**Minimum direct gaps computed for crystals that contain oxygen**

The table lists minimum direct gaps for 14 crystals that contain oxygen, calculated with TPSS in VASP. Geometry relaxation was done separately, with r2SCAN. The mean atomic mass is not a calculated result. It follows from the formula.

```json
[
  {"crystal": "VBO3", "structure": "R-3c", "mean atomic mass (u)": 21.9, "minimum direct gap (eV)": 0.88},
  {"crystal": "SnO2", "structure": "rutile", "mean atomic mass (u)": 50.2, "minimum direct gap (eV)": 1.18},
  {"crystal": "HfPbBi2O6", "structure": "Pmm2", "mean atomic mass (u)": 90.0, "minimum direct gap (eV)": 1.26},
  {"crystal": "WTeO6", "structure": "Cmmm", "mean atomic mass (u)": 50.9, "minimum direct gap (eV)": 1.39},
  {"crystal": "TaNb2PO10", "structure": "Pm", "mean atomic mass (u)": 39.8, "minimum direct gap (eV)": 1.66},
  {"crystal": "Cs2O", "structure": "R-3m", "mean atomic mass (u)": 93.9, "minimum direct gap (eV)": 1.74},
  {"crystal": "LiInO2", "structure": "R-3m", "mean atomic mass (u)": 38.4, "minimum direct gap (eV)": 2.13},
  {"crystal": "RbO", "structure": "Immm", "mean atomic mass (u)": 50.7, "minimum direct gap (eV)": 2.42},
  {"crystal": "MgSiAs2O8", "structure": "Amm2", "mean atomic mass (u)": 27.5, "minimum direct gap (eV)": 2.56},
  {"crystal": "ZrSnPb2O6", "structure": "Pmm2", "mean atomic mass (u)": 72.0, "minimum direct gap (eV)": 2.81},
  {"crystal": "SiGeO4", "structure": "Cmmm", "mean atomic mass (u)": 27.5, "minimum direct gap (eV)": 3.45},
  {"crystal": "Y3ScO6", "structure": "P3m1", "mean atomic mass (u)": 40.8, "minimum direct gap (eV)": 4.29},
  {"crystal": "GaBO3", "structure": "R-3c", "mean atomic mass (u)": 25.7, "minimum direct gap (eV)": 4.35},
  {"crystal": "YTaO4", "structure": "C2/c", "mean atomic mass (u)": 55.6, "minimum direct gap (eV)": 4.36}
]
```

The minimum direct gap is largest for YTaO4 at 4.36 eV and smallest for VBO3 at 0.88 eV. Knowing the minimum direct gap of an entry says little about its mean atomic mass in this table. With minimum direct gaps of 4.35 eV and 4.36 eV, GaBO3 and YTaO4 are almost equal in minimum direct gap, while their mean atomic masses of 25.7 u and 55.6 u differ clearly.

Some of these crystals exist only on paper, and calculations of this kind do not show which of them can be made.